## The band gap, net spin moment per atom and formation energy of crystals that contain oxygen

For 13 crystals that contain oxygen, the band gap, net spin moment per atom and formation energy were calculated with r2SCAN using VASP, and the results are gathered in the following table.

| crystal | structure | band gap (eV) | net moment per atom (μB) | formation energy (eV/atom) |
|---|---|---|---|---|
| CaMnC2O6 | R-3 | 3.4 | 0.50 | -2.12 |
| Al2CoO4 | spinel | 2.1 | 0.43 | -2.78 |
| GaFeO3 | R3c | 1.1 | 1.00 | -1.83 |
| Sc2TiFeO6 | Amm2 | 1.1 | 0.40 | -3.07 |
| TiCoO3 | R-3 | 1.0 | 0.60 | -2.52 |
| TiFeBi2O6 | R-3 | 0.5 | 0.40 | -1.91 |
| Sr2RuSnO6 | I4/m | 0.3 | 0.20 | -2.25 |
| HfTi2WO8 | Cmmm | 0.0 | 0.17 | -3.12 |
| NaTi2O4 | Pnma | 0.0 | 0.14 | -3.07 |
| TiNbV2O8 | P2/m | 0.0 | 0.25 | -2.91 |
| HfVW2O8 | P-4m2 | 0.0 | 0.14 | -2.57 |
| Sr2VO4 | I4/mmm | 0.0 | 0.14 | -3.08 |
| BaCuO2 | Pmma | 0.0 | 0.25 | -1.80 |

The mean net spin moment per atom is 0.60 μB among the 3 crystals that contain iron and 0.28 μB among those that do not. There is a general tendency for the band gap to increase along with the net spin moment per atom: a larger net spin moment per atom usually goes together with a larger band gap. GaFeO3 runs against this tendency: its net spin moment per atom of 1.00 μB is larger than that of CaMnC2O6 (0.50 μB), yet its band gap, 1.1 eV, is smaller than the 3.4 eV found for CaMnC2O6.